Listed here are 13 crystals of space group P-3m1 with their mean nearest-neighbour distance and maximum zone-centre phonon frequency without LO shift, calculated at the MACE-MPA-0+D3(BJ) level using MACE.

\begin{tabular}{lrr}
\hline
crystal & mean nearest-neighbour distance (Å) & max. phonon at Γ, no LO shift (cm⁻¹) \\
\hline
Ga2TeSe & 2.4998 & 271.9 \\
TiSnS4 & 2.4986 & 361.2 \\
BaHfN2O8 & 1.5531 & 947.5 \\
ZrSb2H2O6 & 1.8417 & 1958.1 \\
Zr2Hf3S10 & 2.5461 & 330.8 \\
Ce2TiO6 & 2.1784 & 568.3 \\
TiSn3Se8 & 2.6770 & 234.4 \\
HfSb2H2O6 & 1.8375 & 1946.7 \\
Bi4As2Se3 & 2.8981 & 163.8 \\
ZrTiS4 & 2.4946 & 343.7 \\
SrCa2Te3 & 3.1808 & 211.5 \\
La2O3 & 2.4261 & 418.9 \\
HfZnAl2O6 & 1.8962 & 831.9 \\
\hline
\end{tabular}

The mean nearest-neighbour distance is largest for SrCa2Te3 and smallest for BaHfN2O8, with values of 3.1808 Å and 1.5531 Å. A larger mean nearest-neighbour distance usually goes with a lower maximum zone-centre phonon frequency without LO shift in this table. ZrSb2H2O6 does not fit this tendency: its mean nearest-neighbour distance is larger than that of BaHfN2O8 (1.8417 Å against 1.5531 Å), yet its maximum zone-centre phonon frequency without LO shift is higher (1958.1 cm⁻¹ against 947.5 cm⁻¹).